Below are 6 crystals that contain selenium. For each, the table gives density, volume per atom, band gap and maximum zone-centre phonon frequency without LO shift as calculated with rSCAN in GPAW 26.7.0.

```
crystal     structure  density (g/cm³)  volume per atom (Å³)  band gap (eV)  max. phonon at Γ, no LO shift (cm⁻¹)
PbSe        rock salt              8.1                  29.4            0.6                                 28.31
CdSe      zinc blende              5.5                  28.7            1.0                                163.37
ZnSe      zinc blende              5.3                  22.6            1.9                                207.78
SrSe        rock salt              4.5                  30.8            2.7                                136.85
CsLiSe         P4/nmm              4.1                  29.3            2.8                                346.94
Li2Se    antifluorite              2.9                  18.0            3.4                                348.08
```

The largest volume per atom is that of SrSe, at 30.8 Å³. The smallest volume per atom is that of Li2Se, at 18.0 Å³. The volume per atom mostly runs against the maximum zone-centre phonon frequency without LO shift. A higher maximum zone-centre phonon frequency without LO shift tends to mean a smaller volume per atom.

An example that breaks the trend is SrSe, whose maximum zone-centre phonon frequency without LO shift of 136.85 cm⁻¹ is higher than the 28.31 cm⁻¹ of PbSe, but whose volume per atom of 30.8 Å³ is larger than the 29.4 Å³ of PbSe. For CsLiSe and Li2Se, the maximum zone-centre phonon frequency without LO shift is close (346.94 cm⁻¹, 348.08 cm⁻¹). The volume per atom is 29.3 Å³ for CsLiSe and 18.0 Å³ for Li2Se.